Density, volume per atom and maximum zone-centre phonon frequency without LO shift calculated for crystals that contain silver

We calculated the density, volume per atom and maximum zone-centre phonon frequency without LO shift of 11 crystals that contain silver with r2SCAN, using the unnamed code, and collect the results in the table below.

\begin{tabular}{lrrr}
\hline
crystal & density (g/cm³) & volume per atom (Å³) & max. phonon at Γ, no LO shift (cm⁻¹) \\
\hline
Y2ScAg3O6 (C2/m) & 5.7 & 15.5 & 620.3 \\
Ag2PbO2 (I4\_1/amd) & 9.0 & 16.9 & 514.7 \\
Al2CoAg (P4/mmm) & 6.6 & 13.8 & 363.2 \\
AgMo3 (Cmmm) & 10.3 & 16.0 & 251.0 \\
AgRh3 (P4/mmm) & 11.9 & 14.6 & 244.9 \\
CuAgPt (half-Heusler) & 12.3 & 16.5 & 221.8 \\
Zr2Ag (I4/mmm) & 7.5 & 21.3 & 206.5 \\
In2Ag2IBr2Cl (P4mm) & 4.5 & 35.3 & 165.2 \\
AgAu (P4/mmm) & 14.6 & 17.3 & 151.9 \\
Th2Ag (I4/mcm) & 11.3 & 28.0 & 149.0 \\
AgBr (wurtzite) & 5.1 & 30.5 & 138.8 \\
\hline
\end{tabular}

- The volume per atom ranges from 13.8 Å³ for Al2CoAg to 35.3 Å³ for In2Ag2IBr2Cl.
- For the majority of entries, a crystal whose maximum zone-centre phonon frequency without LO shift is higher than that of another has a smaller volume per atom.
- This trend is not without exceptions. Ag2PbO2 has a higher maximum zone-centre phonon frequency without LO shift than AgRh3 (514.7 cm⁻¹ against 244.9 cm⁻¹), yet its volume per atom is larger (16.9 Å³ against 14.6 Å³).